# Computed values: densities of states near the Fermi level of crystals of three elements

Below you will find 7 crystals of three elements. Their densities of states near the Fermi level were calculated with rev-vdW-DF2, and VASP was the program used. One detail to keep in mind is that the crystal structures were relaxed with LDA before these calculations were made. The column with the mean atomic mass is worked out from the formula and is not an output of the calculations.

```
crystal           DOS within 0.2 eV of the Fermi level (states/eV per atom)  mean atomic mass (u)
Ti2VCu3 (P3m1)                                                          0.9                 56.22
Ti2NiCu (P2_1/m)                                                        0.7                 54.49
SiSnAs2 (P3m1)                                                          0.4                 74.16
CdSiAs2 (P3m1)                                                          0.4                 72.58
ScZr2C3 (I4/mmm)                                                        0.3                 43.91
ZnSiAs2 (P3m1)                                                          0.2                 60.83
BeGeAs2 (R3m)                                                           0.1                 57.87
```

It is worth checking whether mean atomic mass and density of states near the Fermi level are related. For these crystals, no clear link can be seen. On average, the density of states near the Fermi level is 0.3 states/eV per atom for the 4 crystals that contain arsenic and 0.6 states/eV per atom for the remaining ones.